## Minimum direct gaps across a set of crystals of four elements

Using VASP with PBEsol0, the minimum direct gaps were calculated for 14 crystals of four elements, and the results are collected in the table below. The crystal structures used here had been relaxed beforehand with a different method, PBE+D3(BJ). The mean atomic mass does not come from the calculations, since it is fixed by the chemical formula.

<table>
<tr><th>crystal</th><th>structure</th><th>minimum direct gap (eV)</th><th>mean atomic mass (u)</th></tr>
<tr><td>ScCuBr2Cl2</td><td>Cm</td><td>2.847</td><td>56.5</td></tr>
<tr><td>CuSbCl2F2</td><td>Pmn2_1</td><td>2.997</td><td>49.0</td></tr>
<tr><td>TiCdCl2O2</td><td>Pmm2</td><td>4.129</td><td>43.9</td></tr>
<tr><td>WMoTe2Se2</td><td>P-6m2</td><td>2.003</td><td>115.5</td></tr>
<tr><td>In4Te2SeS</td><td>P3m1</td><td>1.313</td><td>103.2</td></tr>
<tr><td>Ga4TeSe2S</td><td>P3m1</td><td>1.757</td><td>74.6</td></tr>
<tr><td>TiZnCl2O2</td><td>Pmm2</td><td>4.237</td><td>36.0</td></tr>
<tr><td>Al4Te2SeS</td><td>P3m1</td><td>2.726</td><td>59.3</td></tr>
<tr><td>CuSbBr2F2</td><td>Pmn2_1</td><td>2.817</td><td>63.9</td></tr>
<tr><td>CaTiCl2O2</td><td>Pmm2</td><td>3.487</td><td>31.8</td></tr>
<tr><td>GaCuBr2Cl2</td><td>Cm</td><td>2.805</td><td>60.7</td></tr>
<tr><td>TiHgCl2O2</td><td>Pmm2</td><td>3.815</td><td>58.6</td></tr>
<tr><td>AlCuBr2Cl2</td><td>Cm</td><td>3.880</td><td>53.5</td></tr>
<tr><td>In4TeSe2S</td><td>P3m1</td><td>1.534</td><td>97.1</td></tr>
</table>

The mean atomic mass and the minimum direct gap tend to move in opposite directions, so a higher mean atomic mass usually comes with a smaller minimum direct gap. An exception is TiCdCl2O2: its mean atomic mass is higher than that of CaTiCl2O2 (43.9 u against 31.8 u), yet its minimum direct gap is larger (4.129 eV against 3.487 eV). The same kind of deviation appears for WMoTe2Se2 and In4TeSe2S. The mean atomic mass of WMoTe2Se2 is higher (115.5 u against 97.1 u), while its minimum direct gap, 2.003 eV, is larger than the value of 1.534 eV for In4TeSe2S. A mean minimum direct gap of 1.867 eV is found for the 5 crystals that contain selenium, while the other crystals have a mean of 3.446 eV. The minimum direct gap ranges from 1.313 eV for In4Te2SeS up to 4.237 eV for TiZnCl2O2. For TiZnCl2O2 4.237 eV, TiCdCl2O2 4.129 eV, TiHgCl2O2 3.815 eV, where only one element is replaced by the next one down its group, the minimum direct gap goes down with each step.